8 crystals of four elements. Columns: band gap, effective hole mass and effective electron mass. Values calculated with HLE16, run in VASP. Relaxation was done separately, with r2SCAN. Mean atomic mass is not a calculated result. It follows from the formula.

```
crystal             band gap (eV)  mean atomic mass (u)  hole mass (mₑ)  electron mass (mₑ)
LiLuRhSb (F-43m)              0.3                   102             0.2               0.274
Al4SbAs2P (R3m)               1.1                    51             0.3               0.163
Al6SbAsP4 (C222)              2.2                    40             0.4               0.320
Cu2GeTeS2 (Imm2)              0.8                    65             0.4               0.364
Zn3CdSeS3 (P3m1)              2.8                    60             0.6               0.257
Zn3HgSeS3 (P3m1)              2.1                    71             0.7               0.252
Hf2AlPt2Sb (I-42d)            0.8                   149             0.8               0.796
YAl2Ga3N6 (P-4m2)             2.5                    36             1.2               0.336
```

Of all entries, Zn3CdSeS3 has the largest band gap and LiLuRhSb the smallest (2.8 eV and 0.3 eV). Where the band gap is larger, the mean atomic mass is mostly lower. Zn3CdSeS3 vs Al6SbAsP4: the band gap of Zn3CdSeS3 is larger (2.8 eV vs 2.2 eV), its mean atomic mass higher (60 u vs 40 u). Contrary to the trend. 4 crystals contain antimony. Their mean band gap is 1.1 eV, against 2.0 eV for the rest.